We report the mean nearest-neighbour distance, Poisson's ratio and formation energy of 10 crystals that contain sodium, calculated at the PBE level with VASP 6.6.1. We list the mean atomic mass for reference. It follows from the formula.

| crystal | structure | mean nearest-neighbour distance (Å) | Poisson's ratio | formation energy (eV/atom) | mean atomic mass (u) |
|---|---|---|---|---|---|
| Na2LiGa3Se3S3 | P31m | 2.612 | 0.3137 | -0.76 | 49.6 |
| Na2TaNbO6 | R3 | 2.026 | 0.2820 | -2.60 | 41.6 |
| Na6BiSbO8 | P2 | 2.165 | 0.2334 | -1.53 | 37.3 |
| Na4ICl3 | Pm-3m | 2.976 | 0.2611 | -1.67 | 40.7 |
| Na3As | P6_3/mmc | 2.963 | 0.2521 | -0.42 | 36.0 |
| NaBr | P6_3/mmc | 2.917 | 0.3759 | -1.62 | 51.4 |
| NaMgAs | P6_3/mmc | 2.824 | 0.2320 | -0.52 | 40.7 |
| Na2PdAs2 | Cmcm | 2.722 | 0.3712 | -0.44 | 60.4 |
| Na3In | Fm-3m | 3.389 | 0.3487 | -0.05 | 45.9 |
| NaLiTaNbO6 | R3 | 1.983 | 0.2669 | -2.62 | 40.0 |

Among these crystals, NaBr has the highest Poisson's ratio (0.3759) and NaMgAs the lowest (0.2320). As a general tendency, the Poisson's ratio is higher in crystals whose mean atomic mass is higher. The trend does not hold for NaMgAs and Na3As. Although NaMgAs has the higher mean atomic mass (40.7 u versus 36.0 u), its Poisson's ratio of 0.2320 is lower than the 0.2521 of Na3As. On average, the Poisson's ratio is 0.2608 for the 3 crystals that contain oxygen and 0.3078 for the others.